This table summarizes calculated values of band gap, electron affinity and ionisation energy for 13 films with (10-10) faces. Each value comes from LAK, as implemented in VASP 6.6.1. The geometries were taken from an earlier relaxation with PBE.

```
crystal          crystal structure                     film  band gap (eV)  electron affinity (eV)  ionisation energy (eV)
LuF3(10-10)                  P-3m1                   13.4 Å            7.4                   2.084                     9.5
Na2LiF3(10-10)               P-3m1                   11.0 Å            5.9                   1.286                     7.2
ZnS(10-10)                wurtzite                   13.3 Å            3.0                   3.388                     6.4
Mg3Te2Se(10-10)                  –  12 Å, Se at the surface            3.1                   3.007                     6.1
AlP(10-10)                wurtzite                   13.5 Å            2.4                   3.685                     6.1
MgTe(10-10)                      –  12 Å, Te at the surface            3.1                   2.963                     6.1
Mg3Te2S(10-10)                   –   12 Å, S at the surface            3.1                   2.898                     6.0
GaN(10-10)                wurtzite                   11.2 Å            2.0                   3.951                     5.9
AlN(10-10)                wurtzite                    5.4 Å            3.0                   2.941                     5.9
Pb6SeS5(10-10)               P-3m1                    7.4 Å            1.3                   3.981                     5.3
SiC(10-10)                  P6_3mc         10.7 Å, H-capped            3.4                   1.873                     5.3
InSb(10-10)               wurtzite                    4.0 Å            1.4                   3.576                     4.9
LiMgP(10-10)                 P-62m                   22.7 Å            0.9                   3.103                     4.0
```

- In most cases, a crystal with a higher ionisation energy than another also has a larger band gap.
- An example of an exception is provided by AlP(10-10) and SiC(10-10). The ionisation energy is higher for AlP(10-10) (6.1 eV) than for SiC(10-10) (5.3 eV), but the band gap is smaller for AlP(10-10), at 2.4 eV against 3.4 eV.
- The highest ionisation energy in the table belongs to LuF3(10-10) (9.5 eV), and the lowest to LiMgP(10-10) (4.0 eV).